Calculations with PBE+D3(BJ) in the unnamed code gave band gap and density for 8 crystals of space group C2/m that contain bromine. The results are listed below. The mean atomic mass comes from the formula, not from the calculations.

```
crystal	band gap (eV)	density (g/cm³)	mean atomic mass (u)
BiBr	0.509	6.97	144.4
Sb7Br3	0.000	6.04	109.2
Sb4As3Br3	0.000	5.70	95.2
SbBr3	2.190	4.41	90.4
NbSe2Br2	0.624	5.43	82.1
CuAsBr4	0.234	4.88	76.3
CrBr2	0.206	4.49	70.6
Ti3Br4Cl2F6	0.722	2.97	43.2
```

A higher density mostly goes with a higher mean atomic mass. CuAsBr4 does not follow this. Its density is higher than that of SbBr3, 4.88 g/cm³ against 4.41 g/cm³. Yet its mean atomic mass is lower: 76.3 u against 90.4 u. SbBr3 is less dense than CuAsBr4 although its atoms are heavier. They take up more room (34.025 Å³ per atom against 25.998 Å³). That is the whole reason, since density is mean atomic mass over volume per atom. The density is highest for BiBr (6.97 g/cm³) and lowest for Ti3Br4Cl2F6 (2.97 g/cm³). Band gaps calculated with PBE+D3(BJ) are usually smaller than measured ones.